Overview of band gaps in crystals that contain caesium

For 16 crystals that contain caesium, the band gaps were calculated with r2SCAN using VASP 6.6.1, and the results are given below. A prior relaxation with PBEsol provided the crystal structures for these calculations. The mean atomic mass is not a calculated result but follows from the formula.

<table>
<tr><th>crystal</th><th>structure</th><th>band gap (eV)</th><th>mean atomic mass (u)</th></tr>
<tr><td>CsO2</td><td>I4/mmm</td><td>0.00</td><td>55.0</td></tr>
<tr><td>CsSc2AsC</td><td>P4mm</td><td>0.97</td><td>62.0</td></tr>
<tr><td>Cs2GeSnCl6</td><td>P4/m</td><td>0.72</td><td>67.0</td></tr>
<tr><td>CsTiSeO</td><td>Pmm2</td><td>0.00</td><td>68.9</td></tr>
<tr><td>CsFe2As2</td><td>I4/mmm</td><td>0.00</td><td>78.9</td></tr>
<tr><td>Cs6ZnSnS6</td><td>Cm</td><td>2.40</td><td>83.9</td></tr>
<tr><td>CsPbCl3</td><td>I4/mcm</td><td>2.58</td><td>89.3</td></tr>
<tr><td>CsPbCl3</td><td>Amm2</td><td>2.58</td><td>89.3</td></tr>
<tr><td>Cs4SnTeS3</td><td>R3m</td><td>2.31</td><td>97.1</td></tr>
<tr><td>Cs3Rb3Au2Ge8</td><td>Pmm2</td><td>0.92</td><td>101.9</td></tr>
<tr><td>Cs2InAuBr6</td><td>P4/mmm</td><td>0.00</td><td>105.7</td></tr>
<tr><td>Cs2AgBiBr6</td><td>P4/mmm</td><td>0.00</td><td>106.2</td></tr>
<tr><td>Cs2SnPbBr6</td><td>P4/mmm</td><td>0.97</td><td>107.1</td></tr>
<tr><td>Cs4SnTe2S2</td><td>Cmm2</td><td>1.99</td><td>107.7</td></tr>
<tr><td>CsPbBr3</td><td>I4/mcm</td><td>2.13</td><td>116.0</td></tr>
<tr><td>Cs2SnI6</td><td>Fm-3m</td><td>0.23</td><td>127.3</td></tr>
</table>

Almost the same mean atomic mass (105.7 u for Cs2InAuBr6, 107.7 u for Cs4SnTe2S2) goes with a clearly different band gap (0.00 eV against 1.99 eV). The band gap does not follow the mean atomic mass in any clear way here. The 3 crystals that contain sulfur have a mean band gap of 2.23 eV, the others a mean of 0.85 eV.